# Calculated values of volume per atom and density for crystals that contain fluorine

For 13 crystals that contain fluorine, we calculated the volume per atom and density with PET-MAD-S 1.6+D3(BJ), using UPET. The results are given below. The mean atomic mass is not a calculated result but follows directly from the chemical formula.

| crystal | structure | volume per atom (Å³) | density (g/cm³) | mean atomic mass (u) |
|---|---|---|---|---|
| BiSbN2F2 | C2/c | 14.539 | 7.6 | 66 |
| LaOF | P4/nmm | 15.477 | 6.2 | 58 |
| ZrGaP2F | P-6m2 | 18.838 | 4.3 | 48 |
| CsHF2 | I4/mcm | 17.843 | 4.0 | 43 |
| BaCaF4 | R-3m | 16.428 | 4.3 | 42 |
| Sc2In2N3F3 | C2 | 13.468 | 5.2 | 42 |
| MoGeN2F4 | Amm2 | 14.801 | 3.8 | 34 |
| KYF4 | R-3m | 15.660 | 3.6 | 34 |
| SrCaF4 | P4/mmm | 14.698 | 3.8 | 34 |
| Ca2MgCdF8 | Pmm2 | 12.333 | 4.1 | 31 |
| AsF5 | P6_3/mmc | 13.866 | 3.4 | 28 |
| PF5 | P6_3/mmc | 12.643 | 2.8 | 21 |
| Na2LiF3 | Immm | 10.647 | 2.9 | 18 |

The largest volume per atom in the set belongs to ZrGaP2F, at 18.838 Å³, while Na2LiF3 has the smallest volume per atom, at 10.647 Å³. A higher mean atomic mass is, in most cases, accompanied by a larger volume per atom. BiSbN2F2 departs from this trend. Its mean atomic mass is higher than that of BaCaF4 (66 u against 42 u), yet its volume per atom is smaller (14.539 Å³ against 16.428 Å³).